### Single layers, calculated density of states near the Fermi level and work function

Density of states near the Fermi level and work function were calculated for 12 single layers with r2SCAN in VASP 6.6.1 and are collected below.

| crystal | DOS within 0.2 eV of the Fermi level (states/eV per atom) | work function (eV) |
|---|---|---|
| Ta2W2MoS10 | 0.30 | 5.89 |
| TiCl2 | 0.74 | 4.10 |
| Ga2Te3 | 0.39 | 5.28 |
| SbI2 | 0.51 | 4.73 |
| TiReSe4 | 0.32 | 5.44 |
| PdBr2 | 2.24 | 5.61 |
| ReMoTe4 | 0.31 | 4.45 |
| ZrSn2Te4Se2 | 0.25 | 5.45 |
| Zn3FeBr8 | 0.44 | 5.37 |
| W2MoSn2S10 | 0.23 | 6.02 |
| FeCl2 | 0.75 | 5.44 |
| ZrTe2 | 0.23 | 4.93 |

Of all entries, W2MoSn2S10 has the largest work function and TiCl2 the smallest (6.02 eV and 4.10 eV). The table gives no clear link between density of states near the Fermi level and work function. The density of states near the Fermi level of TiCl2 (0.74 states/eV per atom) is close to that of FeCl2 (0.75 states/eV per atom), but their work function values are 4.10 eV and 5.44 eV.